### Calculated volume per atom, formation energy and net spin moment per atom for crystals of space group F-43m

The table lists volume per atom, formation energy and net spin moment per atom for 7 crystals of space group F-43m, calculated with r2SCAN in GPAW. Mean atomic mass is not a calculated result. It follows from the formula.

| crystal | volume per atom (Å³) | mean atomic mass (u) | formation energy (eV/atom) | net moment per atom (μB) |
|---|---|---|---|---|
| V4GaS8 | 17.7 | 40.77 | −1.163 | 0.38 |
| Fe2CoPb | 14.3 | 94.46 | 0.359 | 1.70 |
| BaCaCoWO6 | 12.6 | 51.62 | −2.504 | 0.30 |
| TiNbCo4 | 12.7 | 62.75 | −0.145 | 0.89 |
| V4GaTe8 | 26.6 | 99.56 | −0.541 | 0.54 |
| V4FeS8 | 18.0 | 39.70 | −1.080 | 0.78 |
| Mn2AlCo | 13.0 | 48.95 | −0.235 | 2.00 |

Sorting by net spin moment per atom gives no clear trend in volume per atom. Volume per atom spans from 12.6 Å³ for BaCaCoWO6 to 26.6 Å³ for V4GaTe8.